A table of shear modulus, longitudinal speed of sound, mean nearest-neighbour distance and Poisson's ratio for crystals that contain tungsten

We calculated the shear modulus, longitudinal speed of sound, mean nearest-neighbour distance and Poisson's ratio of 9 crystals that contain tungsten with PET-OMAD-S in UPET 0.3.1 and list the results below.

```
crystal     structure  shear modulus (GPa)  longitudinal speed of sound (km/s)  mean nearest-neighbour distance (Å)  Poisson's ratio
WMo2Si6          C222                134.3                                 7.1                                 2.55             0.23
TaWMo2N4         Pmm2                146.7                                 6.5                                 2.17             0.31
AlW3            Pm-3n                128.9                                 5.2                                 2.55             0.28
RuWSi2        Heusler                 67.5                                 5.6                                 2.58             0.37
W2MoSn6          C222                 68.7                                 4.5                                 2.88             0.29
NiW3       Cu3Au type                 70.0                                 4.3                                 2.73             0.36
Mg3ZnW4N8        C2/m                170.6                                 6.8                                 2.12             0.23
WMo6             C2/m                 96.3                                 5.8                                 2.71             0.34
ZnWO4            P2/c                 50.0                                 5.3                                 1.88             0.35
```

No crystal in the table exceeds Mg3ZnW4N8 in shear modulus, at 170.6 GPa, and none falls below ZnWO4, at 50.0 GPa. Crystals with a higher Poisson's ratio tend to have a lower shear modulus.

The trend does not hold for TaWMo2N4 relative to AlW3. The Poisson's ratio is higher for TaWMo2N4 (0.31) than for AlW3 (0.28), while the shear modulus is higher for TaWMo2N4 (146.7 GPa) than for AlW3 (128.9 GPa). The same irregularity appears for WMo6 relative to W2MoSn6: a higher Poisson's ratio of 0.34, compared with 0.29, goes with a higher shear modulus of 96.3 GPa, compared with 68.7 GPa.